**Maximum gap near the Fermi level and defect formation energy of scandium vacancies from calculation**

The table below lists the maximum gap near the Fermi level and defect formation energy of 9 scandium vacancies, all of which were calculated with PBE in SIESTA.

| crystal | crystal structure | defect | max. gap near the Fermi level (eV) | defect formation energy (eV) |
|---|---|---|---|---|
| ScN | I4/mmm | Sc vacancy, −3% biaxial strain in the (001) plane, cell of 31 atoms | 0.3 | 4.868 |
| Sc4InN5 | C2/m | Sc vacancy (site 2 of 2), cell of 29 atoms | 1.3 | 9.261 |
| Sc3InN4 | C2/m | Sc vacancy (site 1 of 4), cell of 31 atoms | 1.3 | 8.926 |
| Sc3AlGa2N6 | C2/m | Sc vacancy (site 2 of 2), cell of 35 atoms | 1.6 | 8.341 |
| ScAgO2 | P6_3/mmc | Sc vacancy, cell of 31 atoms | 1.9 | 12.608 |
| ScNbO4 | Pmc2_1 | Sc vacancy, cell of 23 atoms | 2.4 | 13.338 |
| Sc2O3 | C2/m | Sc vacancy (site 3 of 3), cell of 44 atoms | 3.2 | 12.552 |
| Sc2ZnO4 | R3m | Sc vacancy (5-fold site), cell of 27 atoms | 3.2 | 12.136 |
| ScAl2GaO6 | R3 | Sc vacancy, cell of 39 atoms | 3.7 | 12.705 |

The defect formation energy spans a range from 4.868 eV for the Sc vacancy in ScN up to 13.338 eV for the Sc vacancy in ScNbO4. On the whole, the maximum gap near the Fermi level is larger where the defect formation energy is higher, even if not every pair of crystals follows this pattern. Not all crystals follow the trend, as the Sc vacancy in ScAgO2 and the Sc vacancy in Sc2ZnO4 show. The defect formation energy is higher for the Sc vacancy in ScAgO2 (12.608 eV versus 12.136 eV), but the maximum gap near the Fermi level of the Sc vacancy in ScAgO2, 1.9 eV, is smaller than that of the Sc vacancy in Sc2ZnO4, 3.2 eV. The Sc vacancy in ScAgO2 and the Sc vacancy in ScAl2GaO6 have nearly the same defect formation energy, 12.608 eV and 12.705 eV, but clearly different values of maximum gap near the Fermi level, namely 1.9 eV and 3.7 eV.